Below are calculated values for 16 crystals of space group I-4m2. The table gives the elastic constant C44 and bulk modulus, computed with PBEsol in VASP.

```
crystal	C44 (GPa)	bulk modulus (GPa)
Mg3Hg2Te5	17.4	38
GaIn2Bi2P	24.7	45
GaIn2SbAs2	32.8	53
AlIn2SbAs2	33.3	55
In2BSb2As	35.8	60
In2CuAsS2	32.7	67
Al5SbAs4	46.8	68
SrZnCuGe2	43.4	73
AlIn2As2N	42.4	79
Ga3AsP2	62.9	80
In2BAsP2	38.0	80
Ge5C	67.7	87
GaIn2N3	93.2	149
ScAl2N3	77.3	179
Si2SnC3	172.1	189
YTaSi2O8	94.3	217
```

Of all crystals in the table, YTaSi2O8 has the highest bulk modulus and Mg3Hg2Te5 the lowest. As a tendency, the elastic constant C44 is higher in crystals whose bulk modulus is higher.

In2BAsP2 and Al5SbAs4 go against this. In2BAsP2 has a higher bulk modulus (80 GPa against 68 GPa), yet its elastic constant C44 is lower (38.0 GPa against 46.8 GPa). The mean bulk modulus is 68 GPa for the 8 crystals that contain arsenic, and 122 GPa for the others.